## Elastic constant C44, longitudinal speed of sound, Debye temperature and elastic constant C13 for crystals that contain scandium

This table holds calculated elastic constant C44, longitudinal speed of sound, Debye temperature and elastic constant C13 for 10 crystals that contain scandium. The method is PET-OMAD-S, and the program is UPET 0.3.1.

```
crystal            C44 (GPa)  longitudinal speed of sound (km/s)  elastic Debye temperature (K)  C13 (GPa)
ScInN2 (P-3m1)        102.94                                 7.2                          612.4       96.5
YSc2GaN4 (R3m)         79.94                                 7.5                          596.7       94.4
Sc4In3N7 (R3m)         97.90                                 7.4                          622.6       96.1
Y2ScAlN4 (R3m)        118.36                                 8.0                          671.6       87.3
Sc2PC2 (I4/mmm)        41.00                                 7.8                          597.9       32.3
Sc3GaInN5 (R3m)        79.61                                 7.5                          609.7       99.2
ScAl2N3 (I-4m2)        79.02                                 9.0                          677.7      144.2
ScGa3In2N6 (P3m1)      54.79                                 6.3                          467.4       96.2
RbScS2 (R-3m)          32.77                                 5.2                          351.2       29.9
Sc2GeS4 (I-4m2)        29.61                                 6.0                          420.0       17.8
```

The highest longitudinal speed of sound belongs to ScAl2N3 (9.0 km/s), the lowest to RbScS2 (5.2 km/s). The Debye temperature is mostly higher where the longitudinal speed of sound is higher. Sc2PC2 and Sc4In3N7 break the pattern. The longitudinal speed of sound of Sc2PC2 is higher (7.8 km/s against 7.4 km/s), but its Debye temperature is lower (597.9 K against 622.6 K). The 7 crystals that contain nitrogen have a mean longitudinal speed of sound of 7.6 km/s. The others average 6.3 km/s.